What follows are calculated electron affinity, minimum direct gap and ionisation energy for 8 films that contain silicon. I did the calculations in Quantum ESPRESSO at the AM05 level. Before these calculations I had relaxed the crystal structures with PBEsol.

| crystal | crystal structure | film | electron affinity (eV) | minimum direct gap (eV) | ionisation energy (eV) |
|---|---|---|---|---|---|
| CsSi(001) | Cmcm | 7.8 Å | 1.90 | 0.3 | 2.22 |
| Mg2Si(111) | – | 15 Å, Mg at the surface | 2.83 | 0.7 | 3.20 |
| Mg3BeSi2(111) | – | 15 Å, Be at the surface | 4.50 | 0.9 | 4.71 |
| SiGe(110) | zinc blende | 9.8 Å, H-capped | 3.43 | 1.0 | 4.42 |
| TiSiO4(001) | P2_1 | 4.8 Å | 5.14 | 1.1 | 6.20 |
| ZnSiN2(11-20) | R3m | 9.2 Å | 4.17 | 1.2 | 5.37 |
| Si3Ge(11-20) | R3m | 5.8 Å, H-capped | 3.25 | 1.4 | 4.67 |
| SiO2(100) | P4_12_12 | 5.0 Å | 2.80 | 5.7 | 8.49 |

Of all the crystals here, SiO2(100) has the highest ionisation energy, 8.49 eV, and CsSi(001) the lowest ionisation energy, 2.22 eV. I see a general trend: a larger minimum direct gap usually comes with a higher ionisation energy. I'd point out Si3Ge(11-20) and TiSiO4(001) as a counterexample. Si3Ge(11-20) has a minimum direct gap of 1.4 eV and TiSiO4(001) one of 1.1 eV, while their ionisation energies are 4.67 eV and 6.20 eV, so the ionisation energy of Si3Ge(11-20) is lower.